## Mean nearest-neighbour distance, work function and surface energy of films that contain aluminium

Below you'll find mean nearest-neighbour distance, work function and surface energy of 9 films that contain aluminium, as calculated with r2SCAN in the unnamed plane-wave code.

| crystal | crystal structure | film | mean nearest-neighbour distance (Å) | work function (eV) | surface energy (J/m²) |
|---|---|---|---|---|---|
| Al3Cu(010) | C2/m | 9.8 Å | 2.6007 | 4.18 | 1.0 |
| Al2Cu(110) | antifluorite | 4.1 Å | 2.4479 | 4.54 | 1.4 |
| MnAl2Ni(110) | P4/mmm | 4.0 Å | 2.4885 | 4.57 | 1.7 |
| SrAlGe(11-20) | P-6m2 | 12.9 Å | 2.7816 | 3.75 | 0.8 |
| Al3Ni2(11-20) | P-3m1 | 8.0 Å | 2.3975 | 4.80 | 1.9 |
| Nb2Al3Ni(10-10) | P6_3/mmc | 13.3 Å | 2.5727 | 4.09 | 2.3 |
| Al3CoRhRu(010) | Amm2 | 10.3 Å | 2.5014 | 4.77 | 2.5 |
| Ta6Al7(10-11) | R-3m | 8.7 Å | 2.6460 | 3.99 | 2.2 |
| TiAl3(100) | I4/mmm | 3.9 Å | 2.6872 | 4.27 | 1.9 |

For Al3Ni2(11-20) the mean nearest-neighbour distance is 2.3975 Å, the smallest in the set, whereas SrAlGe(11-20) reaches 2.7816 Å, the largest. In general, a larger mean nearest-neighbour distance goes with a smaller work function in this table. Not every crystal follows the trend. For Al3CoRhRu(010) the mean nearest-neighbour distance is 2.5014 Å, larger than the 2.4479 Å of Al2Cu(110), and still its work function (4.77 eV) is larger than that of Al2Cu(110) (4.54 eV).